Crystals of space group Cmcm: maximum zone-centre phonon frequency without LO shift, minimum optical phonon frequency and volume per atom

The table below collects the maximum zone-centre phonon frequency without LO shift, minimum optical phonon frequency and volume per atom of 19 crystals of space group Cmcm, all of them calculated with PBEsol in the unnamed plane-wave code.

```
crystal    max. phonon at Γ, no LO shift (cm⁻¹)  min. optical phonon at Γ (cm⁻¹)  volume per atom (Å³)
Sn                                        201.3                               17                 37.67
InCl                                      131.7                               24                 27.58
CsCuBrCl2                                 247.5                              -56                 26.96
KAuS                                      330.1                               41                 26.90
ThAl                                      350.1                               80                 25.85
ThAu                                      133.5                               58                 25.12
ZrSn2                                     198.2                               73                 22.41
ThNaCuS3                                  318.0                               44                 21.92
SrCuSO                                    535.1                               50                 18.37
ZrGa2                                     251.9                               75                 17.87
ZrGe2                                     255.7                              103                 17.75
Ti2V                                      265.9                               77                 15.36
Cu2AgSn                                   200.2                               25                 15.32
Rh2W                                      250.2                              139                 14.09
AlNi                                      409.2                               65                 12.22
Ni2W                                      277.1                              130                 11.99
Ti3N2O3                                   727.4                              128                 11.28
CaRuO3                                    661.6                               90                 10.90
Li2CrO4                                   956.7                               92                 10.64
```

Of the crystals listed, Sn has the largest volume per atom, 37.67 Å³, and Li2CrO4 the smallest, at 10.64 Å³. The volume per atom and the minimum optical phonon frequency tend to run in opposite directions: where the volume per atom is larger, the minimum optical phonon frequency is mostly lower. Compare ThAl and Cu2AgSn. Although the volume per atom of ThAl is larger (25.85 Å³ against 15.32 Å³), its minimum optical phonon frequency (80 cm⁻¹) is higher than the 25 cm⁻¹ of Cu2AgSn. The 4 crystals that contain oxygen have a mean volume per atom of 12.80 Å³, whereas the others average 21.27 Å³. Negative values in the phonon table are to be read as imaginary frequencies, which signal that the structure in this form does not correspond to a stable arrangement. The calculations leave open whether all of the crystals considered can be made, and a number of them exist only on paper.